**Crystals that contain iron: density, mean nearest-neighbour distance and maximum atomic spin moment**

Here we look at 9 crystals that contain iron. Their density, mean nearest-neighbour distance and maximum atomic spin moment were calculated with PBE, using VASP, and are collected in the table.

| crystal | structure | density (g/cm³) | mean nearest-neighbour distance (Å) | max. spin moment of an atom (μB) |
|---|---|---|---|---|
| Al2FeRuO6 | C2/m | 4.208 | 1.8716 | 2.912 |
| CsLaTaFeO6 | F-43m | 7.403 | 2.1902 | 3.988 |
| FeMoB | Fmmm | 8.293 | 2.2755 | 1.892 |
| MnFeCoPt | P4mm | 11.487 | 2.5269 | 3.515 |
| Ta2GaFe3 | P6_3/mmc | 12.179 | 2.5278 | 1.616 |
| FeNi2Pt | P3m1 | 12.082 | 2.5297 | 2.761 |
| Fe7Co3NiPd3 | P4mm | 8.973 | 2.5358 | 2.971 |
| Fe3CoNi5Pt3 | Pmm2 | 12.265 | 2.5574 | 3.002 |
| Fe3Pd3Pt2 | P-4m2 | 12.676 | 2.7069 | 3.076 |

In this set, no crystal has a mean nearest-neighbour distance above that of Fe3Pd3Pt2 (2.7069 Å), and none has one below that of Al2FeRuO6 (1.8716 Å). Crystals with a higher density mostly have a larger mean nearest-neighbour distance as well. A case that runs against it is Ta2GaFe3, whose density of 12.179 g/cm³ exceeds the 8.973 g/cm³ of Fe7Co3NiPd3, while its mean nearest-neighbour distance of 2.5278 Å is smaller than the value for Fe7Co3NiPd3, 2.5358 Å.

PBE usually gives volumes slightly larger than measured, and so densities slightly too low.